For 6 crystals of space group Imm2, the table gives the band gap, volume per atom and effective electron mass that AM05 calculations in SIESTA yield. The mean atomic mass in the table follows from the formula rather than from the calculations.

| crystal | band gap (eV) | mean atomic mass (u) | volume per atom (Å³) | electron mass (mₑ) |
|---|---|---|---|---|
| AlIn2As3 | 0.40 | 80.2 | 26.7 | 0.03 |
| Cd3SeS2 | 1.00 | 80.1 | 25.8 | 0.11 |
| AlIn2P3 | 1.44 | 58.3 | 23.9 | 0.11 |
| Mg2Zn2SiSnO8 | 1.83 | 32.4 | 10.7 | 0.27 |
| AlGaTeS2 | 1.94 | 57.7 | 25.5 | 0.36 |
| Zn3Sn2O5 | 1.65 | 51.4 | 15.3 | 0.53 |

Of all entries, Zn3Sn2O5 has the largest effective electron mass, at 0.53 mₑ, and AlIn2As3 the smallest effective electron mass, at 0.03 mₑ. The effective electron mass and the band gap tend to rise together: a larger effective electron mass usually comes with a larger band gap. Zn3Sn2O5 runs against this tendency: its effective electron mass is larger than that of Mg2Zn2SiSnO8 (0.53 mₑ against 0.27 mₑ), yet its band gap is smaller (1.65 eV against 1.83 eV).

Measured band gaps are usually larger than those that AM05 gives.